### Films with (001) faces: ionisation energy, electron affinity and minimum direct gap

Using VASP with PBE+D3(BJ), we calculated the ionisation energy, electron affinity and minimum direct gap for 9 films with (001) faces. The table shows what came out. The geometries were not relaxed in this step, but earlier with PBEsol.

```
crystal,crystal structure,film,ionisation energy (eV),electron affinity (eV),minimum direct gap (eV)
SnO2(001),rutile,8.0 Å,6.347,5.8,0.548
Ge(001),diamond,"10.0 Å, H-capped",4.699,3.6,1.113
GeSnO4(001),P2_1/c,4.9 Å,7.343,6.3,1.214
Ba2PbO4(001),I4/mmm,13.3 Å,3.992,2.4,1.694
Na3PS4(001),I-43m,17.3 Å,5.729,3.4,2.365
SiGeO4(001),C2,19.0 Å,8.253,5.4,2.818
SrMgO2(001),Pnma,16.3 Å,5.470,2.6,2.862
SiO2(001),P4_12_12,8.8 Å,8.094,4.5,3.621
KCl(001),rock salt,18.7 Å,6.226,1.1,5.084
```

Crystals with a larger electron affinity mostly have a higher ionisation energy as well. The tendency does not hold everywhere. Compare Ge(001) and KCl(001): the electron affinity is 3.6 eV for Ge(001) and 1.1 eV for KCl(001), while the ionisation energy is 4.699 eV for Ge(001) and 6.226 eV for KCl(001), so the ionisation energy of Ge(001) is lower. The ionisation energy spans from 3.992 eV for Ba2PbO4(001) to 8.253 eV for SiGeO4(001).